Calculated ionisation energy, minimum direct gap and electron affinity for films with (11-20) faces

For 16 films with (11-20) faces, the ionisation energy, minimum direct gap and electron affinity were calculated with PBE using SIESTA, and the table gives the results. The crystal structures were relaxed beforehand with PBEsol.

\begin{tabular}{lrrrrr}
\hline
crystal & crystal structure & film & ionisation energy (eV) & minimum direct gap (eV) & electron affinity (eV) \\
\hline
Ca2NCl(11-20) & R-3m & 10.9 Å & 2.34 & 1.6 & 0.7 \\
TiSiC2(11-20) & R3m & 9.5 Å & 3.93 & 1.0 & 3.2 \\
YZnPO(11-20) & R-3m & 7.7 Å & 3.98 & 1.6 & 2.5 \\
Na2Li2TeSe(11-20) & R3m & 7.1 Å & 4.40 & 2.3 & 2.1 \\
MgTiAu2Ge2(11-20) & R3m & 4.3 Å & 4.41 & 0.3 & 4.2 \\
GaInSbP(11-20) & P3m1 & 8.4 Å & 4.71 & 1.1 & 3.7 \\
Al4GaSb4P(11-20) & R3m & 8.5 Å & 4.75 & 1.2 & 4.0 \\
Hg2AsI(11-20) & R3m & 9.0 Å & 4.90 & 1.6 & 3.3 \\
SiC(11-20) & wurtzite & 12.3 Å, H-capped & 5.00 & 2.7 & 2.3 \\
Si3Ge(11-20) & R3m & 3.9 Å, H-capped & 5.04 & 2.2 & 2.9 \\
AlCuTe2(11-20) & P3m1 & 8.5 Å & 5.09 & 1.2 & 4.1 \\
GaAlAs2(11-20) & – & 8 Å, As at the surface & 5.12 & 1.6 & 4.0 \\
Zn2HgTe2Se(11-20) & P3m1 & 6.4 Å & 5.13 & 1.7 & 3.4 \\
In3AsPN(11-20) & P3m1 & 4.0 Å & 5.14 & 1.7 & 3.4 \\
MgScGaO4(11-20) & R3m & 4.9 Å & 5.38 & 3.2 & 2.2 \\
ZnSiN2(11-20) & R3m & 7.7 Å & 5.45 & 1.3 & 4.2 \\
\hline
\end{tabular}

Crystals with a larger minimum direct gap mostly have a smaller electron affinity. The tendency fails for GaAlAs2(11-20) and TiSiC2(11-20). Although GaAlAs2(11-20) has the larger minimum direct gap, 1.6 eV against 1.0 eV, its electron affinity of 4.0 eV is larger than the 3.2 eV of TiSiC2(11-20). Si3Ge(11-20) is a further exception. Its minimum direct gap is larger than that of Ca2NCl(11-20) (2.2 eV against 1.6 eV), yet its electron affinity is larger than that of Ca2NCl(11-20) (2.9 eV against 0.7 eV). Of all entries, MgScGaO4(11-20) reaches the largest minimum direct gap (3.2 eV) and MgTiAu2Ge2(11-20) the smallest (0.3 eV).